# Table of mean nearest-neighbour distance, ionisation energy, minimum direct gap and electron affinity for films that contain gallium

For 11 films that contain gallium, mean nearest-neighbour distance, ionisation energy, minimum direct gap and electron affinity were calculated with PBEsol in VASP 6.6.1 and are tabulated below.

| crystal | crystal structure | film | mean nearest-neighbour distance (Å) | ionisation energy (eV) | minimum direct gap (eV) | electron affinity (eV) |
|---|---|---|---|---|---|---|
| GaIn3As2P2(010) | Cm | 8.3 Å | 2.4642 | 5.1 | 1.165 | 3.9 |
| Al2Ga2InAs5(11-20) | R3m | 8.1 Å | 2.4569 | 5.1 | 1.347 | 4.1 |
| Ga3Sb2P(11-20) | P3m1 | 4.2 Å | 2.4521 | 5.1 | 1.442 | 3.9 |
| Ga3In2As4P(11-20) | R3m | 8.2 Å | 2.4455 | 5.0 | 1.162 | 4.0 |
| Ga2In2SbAsP2(11-20) | – | 8 Å, Sb at the surface | 2.4427 | 5.0 | 1.463 | 3.8 |
| GaIn2P3(010) | Imm2 | 6.1 Å | 2.4415 | 5.0 | 0.979 | 4.5 |
| Ga5As4P(11-20) | R3m | 6.0 Å | 2.4126 | 5.1 | 0.489 | 4.9 |
| GaInP2(110) | I-42d | 8.0 Å | 2.3825 | 5.3 | 1.564 | 4.1 |
| AlGa2P3(100) | Imm2 | 5.8 Å | 2.3369 | 5.5 | 0.700 | 5.2 |
| Al2Ga3SbAs3N3(10-10) | P31m | 10.3 Å | 2.0888 | 4.4 | 0.249 | 4.2 |
| ScGaO3(100) | C2/m | 18.8 Å | 1.8859 | 6.5 | 3.486 | 3.0 |

Across these crystals, the ionisation energy says little about the mean nearest-neighbour distance. GaIn3As2P2(010) shows the largest mean nearest-neighbour distance here (2.4642 Å), while ScGaO3(100) shows the smallest (1.8859 Å).